## Table of volume per atom, maximum zone-centre phonon frequency without LO shift and minimum optical phonon frequency for crystals that contain scandium

For 16 crystals that contain scandium I calculated the volume per atom, maximum zone-centre phonon frequency without LO shift and minimum optical phonon frequency with MACE-MPA-0, running the calculations in MACE. The table lists the results. Note on the mean atomic mass: it is derived from the formula, not from the calculations.

```json
[
  {"crystal": "YScBi2O6", "structure": "R3", "volume per atom (Å³)": 15.217, "max. phonon at Γ, no LO shift (cm⁻¹)": 546, "min. optical phonon at Γ (cm⁻¹)": 92, "mean atomic mass (u)": 65},
  {"crystal": "LaScTa2S8", "structure": "Cm", "volume per atom (Å³)": 24.276, "max. phonon at Γ, no LO shift (cm⁻¹)": 437, "min. optical phonon at Γ (cm⁻¹)": -42, "mean atomic mass (u)": 67},
  {"crystal": "Y3Sc2InN6", "structure": "C2/m", "volume per atom (Å³)": 13.416, "max. phonon at Γ, no LO shift (cm⁻¹)": 565, "min. optical phonon at Γ (cm⁻¹)": 80, "mean atomic mass (u)": 46},
  {"crystal": "YScInN3", "structure": "I4mm", "volume per atom (Å³)": 13.234, "max. phonon at Γ, no LO shift (cm⁻¹)": 563, "min. optical phonon at Γ (cm⁻¹)": 105, "mean atomic mass (u)": 48},
  {"crystal": "YSc2GaN4", "structure": "C2/m", "volume per atom (Å³)": 12.188, "max. phonon at Γ, no LO shift (cm⁻¹)": 679, "min. optical phonon at Γ (cm⁻¹)": -175, "mean atomic mass (u)": 38},
  {"crystal": "Sc6AlGaN8", "structure": "Pmm2", "volume per atom (Å³)": 10.905, "max. phonon at Γ, no LO shift (cm⁻¹)": 644, "min. optical phonon at Γ (cm⁻¹)": -88, "mean atomic mass (u)": 30},
  {"crystal": "Sr2ScTaO6", "structure": "Pmm2", "volume per atom (Å³)": 13.764, "max. phonon at Γ, no LO shift (cm⁻¹)": 786, "min. optical phonon at Γ (cm⁻¹)": -56, "mean atomic mass (u)": 50},
  {"crystal": "Lu2ScTiO6", "structure": "I4/m", "volume per atom (Å³)": 11.730, "max. phonon at Γ, no LO shift (cm⁻¹)": 749, "min. optical phonon at Γ (cm⁻¹)": -233, "mean atomic mass (u)": 54},
  {"crystal": "LuYSc2O6", "structure": "P4/mmm", "volume per atom (Å³)": 12.815, "max. phonon at Γ, no LO shift (cm⁻¹)": 827, "min. optical phonon at Γ (cm⁻¹)": -226, "mean atomic mass (u)": 45},
  {"crystal": "YSc2AlN4", "structure": "P4mm", "volume per atom (Å³)": 12.019, "max. phonon at Γ, no LO shift (cm⁻¹)": 658, "min. optical phonon at Γ (cm⁻¹)": -269, "mean atomic mass (u)": 33},
  {"crystal": "Y3Sc2In3O12", "structure": "R3", "volume per atom (Å³)": 13.525, "max. phonon at Γ, no LO shift (cm⁻¹)": 619, "min. optical phonon at Γ (cm⁻¹)": 100, "mean atomic mass (u)": 45},
  {"crystal": "La3ScCl4O4", "structure": "I4mm", "volume per atom (Å³)": 18.931, "max. phonon at Γ, no LO shift (cm⁻¹)": 562, "min. optical phonon at Γ (cm⁻¹)": -33, "mean atomic mass (u)": 56},
  {"crystal": "ScTaO4", "structure": "Pnc2", "volume per atom (Å³)": 11.954, "max. phonon at Γ, no LO shift (cm⁻¹)": 825, "min. optical phonon at Γ (cm⁻¹)": 124, "mean atomic mass (u)": 48},
  {"crystal": "LaScNiO4", "structure": "I4mm", "volume per atom (Å³)": 12.293, "max. phonon at Γ, no LO shift (cm⁻¹)": 690, "min. optical phonon at Γ (cm⁻¹)": -177, "mean atomic mass (u)": 44},
  {"crystal": "ScSn2BiO6", "structure": "P4/mmm", "volume per atom (Å³)": 14.713, "max. phonon at Γ, no LO shift (cm⁻¹)": 662, "min. optical phonon at Γ (cm⁻¹)": -195, "mean atomic mass (u)": 59},
  {"crystal": "ScInO3", "structure": "C2/m", "volume per atom (Å³)": 13.037, "max. phonon at Γ, no LO shift (cm⁻¹)": 617, "min. optical phonon at Γ (cm⁻¹)": 46, "mean atomic mass (u)": 42}
]
```

Of all the crystals here, LaScTa2S8 has the largest volume per atom (24.276 Å³) and Sc6AlGaN8 the smallest volume per atom (10.905 Å³). Most crystals with a larger volume per atom also come out with a higher mean atomic mass. This does not hold for ScInO3 and Lu2ScTiO6: ScInO3 has the larger volume per atom of the two, 13.037 Å³ against 11.730 Å³, and still the lower mean atomic mass, 42 u against 54 u. I see the same kind of exception for LuYSc2O6 and ScTaO4. With 12.815 Å³, LuYSc2O6 has a larger volume per atom than ScTaO4 with 11.954 Å³, but its mean atomic mass of 45 u is lower than the 48 u of ScTaO4. The 3 crystals that contain lanthanum have a mean volume per atom of 18.500 Å³, the others one of 12.963 Å³.

I list imaginary phonon frequencies as negative numbers. Where one appears, the structure is not stable in the form given. These results do not establish that all of the crystals can be produced. Some of them have so far only been described on paper.